Listed below are the maximum atomic spin moment and gap between filled and empty levels of 9 point defects in crystals that contain aluminium. The values were calculated with VASP at the r2SCAN level.

```
crystal	crystal structure	defect	max. spin moment of an atom (μB)	gap between filled and empty levels (eV)
ScAlInN3	P-3m1	Sc vacancy, cell of 47 atoms	0.370	0.0
Al7Sb2As2P3	R3m	Sb vacancy (site 1 of 2), cell of 55 atoms	0.073	0.0
Al2Fe	I4/mmm	20% Ag	1.041	0.0
AlGa2N3	Imm2	Hg-doped, cell of 30 atoms	0.179	0.0
Sc2AlGaO6	R3	Sn-doped, cell of 40 atoms	0.340	0.6
TaAlO4	Pbcn	Ta vacancy, cell of 47 atoms	0.994	0.7
InAlN2	R3m	In vacancy, cell of 27 atoms	0.542	0.8
AlS	–	Cd-doped, sheet, cell of 36 atoms	0.106	0.9
AlCl3	–	Cl vacancy, sheet, cell of 31 atoms	0.092	1.8
```

The maximum atomic spin moments range from 0.073 μB for the Sb vacancy in Al7Sb2As2P3 to 1.041 μB for Al2Fe with 20% Ag. The gap between filled and empty levels and the maximum atomic spin moment of the listed crystals do not appear to be correlated in any clear way.